For 8 crystals that contain selenium we calculated the formation energy, density and minimum direct gap with PBEsol in SIESTA, and the table collects those values.

```
crystal      structure  formation energy (eV/atom)  density (g/cm³)  minimum direct gap (eV)
AgBiSe2           P3m1                       -0.05              6.3                    0.917
NbCu3Te3Se         R3m                       -0.19              6.2                    1.389
TaCu3Te2Se2       Cmm2                       -0.24              6.9                    1.562
Zn4PbSeS4          R3m                       -0.63              5.0                    1.297
NaLiNb2Se6          R3                       -0.76              5.0                    0.491
MgZnSe2           R-3m                       -0.85              5.2                    0.800
Mg6Cd2Se3S5       P3m1                       -1.18              3.2                    1.458
Ca4TeSe3         Pm-3m                       -2.03              4.0                    1.947
```

Among these crystals, AgBiSe2 has the highest formation energy, -0.05 eV/atom, while Ca4TeSe3 has the lowest, -2.03 eV/atom. Now compare density with formation energy: crystals with a higher density mostly have a higher formation energy too. Against the trend, MgZnSe2 has a higher density than Zn4PbSeS4, 5.2 g/cm³ against 5.0 g/cm³, and a formation energy that is lower, -0.85 eV/atom against -0.63 eV/atom.